The table below lists the lattice parameter a and formation energy of 8 crystals of space group P-62m that contain mercury, calculated with PBEsol in VASP 6.6.1. Unlike the other columns, the mean atomic mass is derived from the formula alone and not from the calculations.

| crystal | a (Å) | mean atomic mass (u) | formation energy (eV/atom) |
|---|---|---|---|
| Ca3Hg3As2P | 7.543 | 100.3 | -0.6482 |
| CaHgAs | 7.618 | 105.2 | -0.6662 |
| Hg2SnF6 | 5.206 | 70.4 | -1.7431 |
| Ga2InHg3C3 | 6.121 | 99.1 | 0.7281 |
| GaHg2 | 8.320 | 157.0 | 0.0488 |
| CaHgP | 7.429 | 90.5 | -0.6126 |
| CaHgSb | 7.975 | 120.8 | -0.6074 |
| CaHgBi | 8.157 | 149.9 | -0.5359 |

Of all crystals listed, GaHg2 shows the largest lattice parameter a (8.320 Å). At the other end of the range stands Hg2SnF6, with 5.206 Å. Ordering the crystals by lattice parameter a shows that the mean atomic mass mostly follows. Those with a larger lattice parameter a usually have a higher mean atomic mass. A counterexample is provided by CaHgP and Ga2InHg3C3. The former has the larger lattice parameter a, 7.429 Å as opposed to 6.121 Å, but the lower mean atomic mass, 90.5 u as opposed to 99.1 u. The lattice parameter a increases monotonically in the series CaHgP 7.429 Å, CaHgAs 7.618 Å, CaHgSb 7.975 Å, CaHgBi 8.157 Å, where only one element changes, moving down a group.